Table of work function, density of states near the Fermi level and surface energy, films with (010) faces

Calculated values of work function, density of states near the Fermi level and surface energy for 17 films with (010) faces follow. Method: PBEsol. Program: VASP.

```
crystal,crystal structure,film,work function (eV),DOS within 0.2 eV of the Fermi level (states/eV per atom),surface energy (J/m²)
TiB(010),Pnma,6.1 Å,3.9,0.674,3.5
WMo2(010),C2/m,4.4 Å,4.5,1.053,3.2
Ta2W3Mo(010),Cmm2,9.1 Å,4.8,0.737,3.1
FeNiPd(010),Imm2,7.0 Å,4.6,1.161,2.4
Fe3CoNiPd(010),Amm2,3.6 Å,4.7,1.097,2.4
Ni2SiGe(010),Pmc2_1,11.2 Å,4.5,0.496,2.2
Al2CoPt(010),Pmc2_1,10.3 Å,4.9,0.752,2.2
TiSiGe(010),P2_1/c,7.3 Å,4.0,0.792,2.1
MoSi2C3(010),Imm2,19.2 Å,5.2,0.405,1.7
TaNbW2O8(010),Cmm2,10.5 Å,4.4,0.415,1.5
Li2Ga(010),Cmcm,18.7 Å,3.7,0.354,1.3
PtGe2(010),Pnnm,12.4 Å,4.6,0.440,1.3
NiAs2(010),Pnnm,11.5 Å,4.9,0.487,1.2
WMoO5(010),Amm2,3.7 Å,4.8,0.345,0.6
CaSb2(010),Cmcm,4.3 Å,3.9,0.842,0.6
GaIn3Te4(010),P-1,13.9 Å,4.1,0.262,0.4
In3Sn(010),Cm,8.3 Å,4.2,0.271,0.3
```

- A higher surface energy mostly goes with a higher density of states near the Fermi level in this table.
- MoSi2C3(010) has a higher surface energy than CaSb2(010) (1.7 J/m² against 0.6 J/m²). Its density of states near the Fermi level is nevertheless lower: 0.405 states/eV per atom against 0.842 states/eV per atom.
- For FeNiPd(010) the density of states near the Fermi level is 1.161 states/eV per atom, the highest density of states near the Fermi level listed. For GaIn3Te4(010) it is 0.262 states/eV per atom, the lowest density of states near the Fermi level listed.